Computed band gaps of crystals that contain indium

Unnamed-code calculations at the HISS level provide the band gaps listed here for 13 crystals that contain indium. Before these calculations, all structures were relaxed with r2SCAN. Unlike the other columns, the mean atomic mass comes directly from the formula.

\begin{tabular}{lrrr}
\hline
crystal & structure & band gap (eV) & mean atomic mass (u) \\
\hline
In3CoNi2 & Cmmm & 0.00 & 86.80 \\
In6AsN5 & P31m & 0.91 & 69.49 \\
Al3GaInN5 & R3m & 2.99 & 33.55 \\
Mg2GaIn3O8 & R-3m & 4.62 & 42.20 \\
GaIn2SbAs2 & I-4m2 & 0.52 & 95.16 \\
Al3InP4 & Amm2 & 2.36 & 39.96 \\
InNiCu2 & P4/mmm & 0.00 & 75.15 \\
In3Ni2Cu & Cmmm & 0.00 & 87.57 \\
Al3GaInSb5 & R3m & 1.04 & 87.43 \\
Al3GaInP5 & R3m & 2.09 & 42.04 \\
Al3In2As2P3 & R3m & 1.79 & 55.34 \\
Al3GaInAs5 & R3m & 1.64 & 64.01 \\
Ga3In2As2P3 & R3m & 1.31 & 68.16 \\
\hline
\end{tabular}

As a rule, a larger band gap goes with a lower mean atomic mass in this table, though not in every case. Mg2GaIn3O8 and Al3InP4 go against this tendency. The band gap of Mg2GaIn3O8 is larger (4.62 eV against 2.36 eV), but its mean atomic mass is higher (42.20 u against 39.96 u). A mean band gap of 0.00 eV is found for the 3 crystals that contain nickel, against 1.93 eV for the others. Down the group, with all else equal, the band gap falls step by step: Al3GaInN5 2.99 eV, Al3GaInP5 2.09 eV, Al3GaInAs5 1.64 eV, Al3GaInSb5 1.04 eV.